The band gap and mean nearest-neighbour distance of 12 crystals of three elements are tabulated below. I obtained them from calculations with r2SCAN+D3(BJ), carried out in VASP 6.6.1.

\begin{tabular}{lrrr}
\hline
crystal & structure & band gap (eV) & mean nearest-neighbour distance (Å) \\
\hline
ZnSeCl & P2\_1/m & 0.0 & 2.365 \\
HfSn4Se10 & P-3m1 & 0.8 & 2.701 \\
AlBP2 & P-4m2 & 0.9 & 2.110 \\
CdSn5O6 & Pm & 0.0 & 2.159 \\
TaAlSe4 & P-6m2 & 0.0 & 2.575 \\
K2BrCl & R-3m & 5.3 & 3.170 \\
SnSeS & R3m & 0.4 & 2.674 \\
Pt8TeSe7 & R3m & 0.0 & 2.448 \\
Hg4Te3Se & I-42m & 0.0 & 2.741 \\
HfSn3Se8 & P-3m1 & 0.5 & 2.691 \\
CuC2N3 & Cmcm & 2.3 & 1.293 \\
Sc3SbTe6 & R3m & 0.2 & 2.900 \\
\hline
\end{tabular}

Averaged over the 7 crystals that contain selenium, the band gap is 0.2 eV, against 1.7 eV for the rest. I see no clear relation between mean nearest-neighbour distance and band gap in this table.